## Results of a calculation of gap between filled and empty levels and maximum shift of a host atom for oxygen interstitials in crystals that contain phosphorus

Collected here are the gap between filled and empty levels and maximum shift of a host atom of 8 oxygen interstitials in crystals that contain phosphorus. None of the values is taken from experiment, since each was obtained in a PBEsol calculation with VASP.

```
crystal     crystal structure                            defect  gap between filled and empty levels (eV)  max. shift of a host atom (Å)
AlIn3P4                 P-4m2  O interstitial, cell of 33 atoms                                       1.1                          0.512
Al3BAs2P2                P3m1  O interstitial, cell of 33 atoms                                       0.5                          0.489
Ga2InP3                  P3m1  O interstitial, cell of 25 atoms                                       0.9                          0.472
In3AsPN                  Imm2  O interstitial, cell of 31 atoms                                       0.0                          0.621
GaIn3P4                 P-43m  O interstitial, cell of 33 atoms                                       0.8                          0.480
Li14P2N6O3                P-3  O interstitial, cell of 26 atoms                                       3.8                          0.589
Al3SbAsP                   Cm  O interstitial, cell of 37 atoms                                       0.9                          0.439
NbPO5                  P4/nmm  O interstitial, cell of 29 atoms                                       2.0                          0.513
```

In the present set, the gap between filled and empty levels varies without any clear dependence on the maximum shift of a host atom. The gap between filled and empty levels spans a range from 0.0 eV for the O interstitial in In3AsPN up to 3.8 eV for the O interstitial in Li14P2N6O3. Averaged over the 3 crystals that contain arsenic, the gap between filled and empty levels comes to 0.5 eV, compared with 1.7 eV for the others.